Below are 8 films with (110) faces. Their mean nearest-neighbour distance and minimum direct gap come from calculations with r2SCAN+rVV10 in the unnamed code.

```
crystal       crystal structure    film  mean nearest-neighbour distance (Å)  minimum direct gap (eV)
PbTe(110)             rock salt  13.5 Å                                3.075                      1.1
HgZnTe2(110)              I-42d   8.9 Å                                2.645                      1.5
GaP(110)            zinc blende  15.6 Å                                2.338                      2.0
TiO2(110)              I4_1/amd   4.0 Å                                1.824                      2.3
LuVO4(110)             I4_1/amd  10.0 Å                                1.788                      3.0
HfO2(110)              P4_2/mnm  10.4 Å                                2.014                      3.4
SiGeO4(110)              I4_1md   4.3 Å                                1.731                      4.0
Cs2SiF6(110)              Fm-3m   6.3 Å                                1.988                      7.4
```

The mean nearest-neighbour distance is largest for PbTe(110), at 3.075 Å. It is smallest for SiGeO4(110), at 1.731 Å. The minimum direct gap and the mean nearest-neighbour distance tend to move in opposite directions. A crystal with a larger minimum direct gap usually has a smaller mean nearest-neighbour distance. HfO2(110) does not fit the trend when compared with TiO2(110). It has the larger minimum direct gap of the two (3.4 eV and 2.3 eV). However, its mean nearest-neighbour distance is larger (2.014 Å and 1.824 Å). One more exception is Cs2SiF6(110) compared with LuVO4(110). Its minimum direct gap is larger, 7.4 eV against 3.0 eV. Its mean nearest-neighbour distance is larger, 1.988 Å against 1.788 Å.